Calculated data: band gap, mean nearest-neighbour distance, refractive index and minimum optical phonon frequency of 10 crystals of space group I-4m2 that contain oxygen. Method: r2SCAN+D3(BJ)-ATM. Program: unnamed code.

```
crystal,band gap (eV),mean nearest-neighbour distance (Å),long-wavelength refractive index,min. optical phonon at Γ (cm⁻¹)
TiSiO4,2.45,1.7911,2.141,257
SiGeSn2O8,2.59,1.7489,1.951,116
ZrTiO4,2.62,1.9800,2.253,-146
HfTiO4,2.63,1.9788,2.222,-122
TiSnO4,2.78,1.9825,2.196,107
TiGeO4,2.83,1.8909,2.202,197
Ti2SiGeO8,3.12,1.7232,2.329,130
Hf2SiSnO8,4.23,1.8314,2.001,48
ZrHfO4,4.65,2.0633,1.999,131
Zr2SiGeO8,5.26,1.7555,2.002,118
```

In this table, minimum optical phonon frequency and mean nearest-neighbour distance show no clear relation. The series TiSiO4 257 cm⁻¹, TiGeO4 197 cm⁻¹, TiSnO4 107 cm⁻¹ replaces one element by the next one down its group. The minimum optical phonon frequency decreases every time. For minimum optical phonon frequency, the top value is 257 cm⁻¹, for TiSiO4. The bottom value is -146 cm⁻¹, for ZrTiO4. Negative frequencies in the table are imaginary frequencies. Where one appears, the structure is not stable in this form.